## Worked example: mean nearest-neighbour distance and density of crystals that contain titanium

For 13 crystals that contain titanium, the mean nearest-neighbour distance and density are given in the following table. The values were obtained from calculations with mBEEF in VASP. It should be kept in mind that the mean atomic mass follows from the formula and is not a result of the calculations.

| crystal | structure | mean nearest-neighbour distance (Å) | mean atomic mass (u) | density (g/cm³) |
|---|---|---|---|---|
| Zr2TiMoN2 | Amm2 | 2.1045 | 59 | 7.1 |
| Ti3WC4 | I4/mmm | 2.1494 | 47 | 7.8 |
| TiS | NiAs type | 2.4730 | 40 | 4.5 |
| Ti3MoC4 | I4/mmm | 2.1451 | 36 | 6.0 |
| TiAu4 | I4/m | 2.7747 | 167 | 16.9 |
| Ti2Ta3 | I4/mmm | 2.7854 | 128 | 12.5 |
| TiW3 | Fm-3m | 2.7114 | 150 | 16.2 |
| TiRh | P4/mmm | 2.6806 | 75 | 8.6 |
| Zr2TiTaN2 | Amm2 | 2.1422 | 73 | 8.5 |
| BaTiO3 | P4mm | 2.0795 | 47 | 5.9 |
| TiSiO4 | I-4 | 1.6417 | 23 | 1.9 |
| HfTi5Ga4 | P4/m | 2.6104 | 70 | 6.9 |
| SrCaTi2O6 | I-42m | 2.0731 | 32 | 4.5 |

A larger mean nearest-neighbour distance mostly goes with a higher mean atomic mass in this table, but not in every case. An exception to this tendency is formed by TiS and Zr2TiMoN2. The mean nearest-neighbour distance of TiS is larger (2.4730 Å against 2.1045 Å), yet its mean atomic mass (40 u) is lower than that of Zr2TiMoN2 (59 u). The smallest mean nearest-neighbour distance in this set, 1.6417 Å, belongs to TiSiO4, and the largest mean nearest-neighbour distance, 2.7854 Å, belongs to Ti2Ta3. The mean nearest-neighbour distance of TiW3 (2.7114 Å) is close to that of TiRh (2.6806 Å). Their mean atomic mass, however, differs clearly, with 150 u for TiW3 against 75 u for TiRh.

Calculations of this kind do not show whether all of these crystals can be made. Some of them exist only on paper.